# Films that contain oxygen: band gap, ionisation energy and electron affinity

For 13 films that contain oxygen I computed the band gap, ionisation energy and electron affinity with HSE06@PBE in GPAW 26.7.0, and the results are collected in the table below. The geometries used here come from an earlier relaxation with PBE.

| crystal | crystal structure | film | band gap (eV) | ionisation energy (eV) | electron affinity (eV) |
|---|---|---|---|---|---|
| LiSiNO(100) | Pca2_1 | 10.5 Å | 5.0 | 6.995 | 1.971 |
| MgO(10-10) | wurtzite | 8.6 Å | 4.4 | 6.784 | 2.402 |
| GaBiO3(001) | C2/m | 6.9 Å | 3.7 | 6.546 | 2.828 |
| Na2ZnGeO4(010) | C2/m | 4.5 Å | 2.5 | 5.490 | 2.991 |
| CsLiTeO4(100) | I-4 | 15.1 Å | 4.4 | 8.115 | 3.709 |
| SiGeN2O(010) | Cc | 8.6 Å | 3.6 | 7.474 | 3.868 |
| Mg2ZnCdO4(010) | Amm2 | 16.0 Å | 2.5 | 7.042 | 4.523 |
| MgZn5O6(10-10) | P31m | 14.8 Å | 3.0 | 7.713 | 4.663 |
| GaPO4(100) | I-4 | 10.0 Å | 5.0 | 9.786 | 4.824 |
| SiGeO4(100) | Cmmm | 15.3 Å | 4.4 | 9.365 | 4.969 |
| In2Ge2O7(110) | C2/m | 16.0 Å | 3.2 | 8.779 | 5.600 |
| GeO2(100) | rutile | 11.2 Å | 3.4 | 9.711 | 6.268 |
| HfGeO4(100) | Cmmm | 16.5 Å | 2.6 | 9.069 | 6.507 |

The ionisation energy spans from 5.490 eV for Na2ZnGeO4(010) up to 9.786 eV for GaPO4(100). There is a general tendency for the ionisation energy to be higher where the electron affinity is larger, with some exceptions. One pair that goes against the trend is Na2ZnGeO4(010) and LiSiNO(100). The electron affinity is 2.991 eV for Na2ZnGeO4(010) and 1.971 eV for LiSiNO(100), while the ionisation energy is 5.490 eV and 6.995 eV, so the ionisation energy of Na2ZnGeO4(010) is lower despite its larger electron affinity. Taking only the 3 crystals that contain zinc, the average ionisation energy is 6.748 eV, compared with 8.262 eV for those that do not.